For 17 crystals of space group Imm2, we calculated effective electron mass and minimum direct gap with PBE as implemented in CP2K, and the results are collected below. The geometries come from an earlier relaxation with PBEsol. The mean atomic mass column is not a result of the calculations but follows from the formula.

<table>
<tr><th>crystal</th><th>mean atomic mass (u)</th><th>electron mass (mₑ)</th><th>minimum direct gap (eV)</th></tr>
<tr><td>Si2Ge3SnN8</td><td>36</td><td>0.248</td><td>2.2</td></tr>
<tr><td>Al2In5As6P</td><td>79</td><td>0.027</td><td>0.3</td></tr>
<tr><td>ScAlInN3</td><td>38</td><td>0.528</td><td>2.1</td></tr>
<tr><td>SiGeSnPbO8</td><td>46</td><td>0.154</td><td>0.4</td></tr>
<tr><td>BaSrCdO3</td><td>64</td><td>0.380</td><td>0.9</td></tr>
<tr><td>LaYAl2O6</td><td>38</td><td>0.729</td><td>4.2</td></tr>
<tr><td>YScInN3</td><td>48</td><td>0.388</td><td>1.5</td></tr>
<tr><td>BaSc2TiO6</td><td>37</td><td>3.449</td><td>3.0</td></tr>
<tr><td>Nb2Sn2Pb4O13</td><td>70</td><td>0.331</td><td>1.9</td></tr>
<tr><td>YScGaN3</td><td>41</td><td>0.353</td><td>1.6</td></tr>
<tr><td>LaAl2BiO6</td><td>50</td><td>0.351</td><td>3.3</td></tr>
<tr><td>Al2Ga3Sb4As</td><td>83</td><td>0.036</td><td>0.3</td></tr>
<tr><td>SrSc2HfO6</td><td>45</td><td>1.387</td><td>3.9</td></tr>
<tr><td>Mg3CdSn2O8</td><td>39</td><td>0.259</td><td>2.0</td></tr>
<tr><td>B3P2N</td><td>18</td><td>0.385</td><td>1.1</td></tr>
<tr><td>LuScInN3</td><td>63</td><td>0.372</td><td>1.5</td></tr>
<tr><td>LaLuAl2O6</td><td>46</td><td>0.778</td><td>4.5</td></tr>
</table>

Compare YScGaN3 and LaAl2BiO6: almost equal in effective electron mass (0.353 mₑ against 0.351 mₑ), but well apart in minimum direct gap (1.6 eV against 3.3 eV). The effective electron mass and the minimum direct gap tend to go up together: where the effective electron mass is larger, the minimum direct gap is mostly larger as well. The tendency does not hold for B3P2N and Si2Ge3SnN8. The effective electron mass is 0.385 mₑ for B3P2N and 0.248 mₑ for Si2Ge3SnN8, while the minimum direct gap is 1.1 eV and 2.2 eV respectively, so the minimum direct gap of B3P2N is smaller.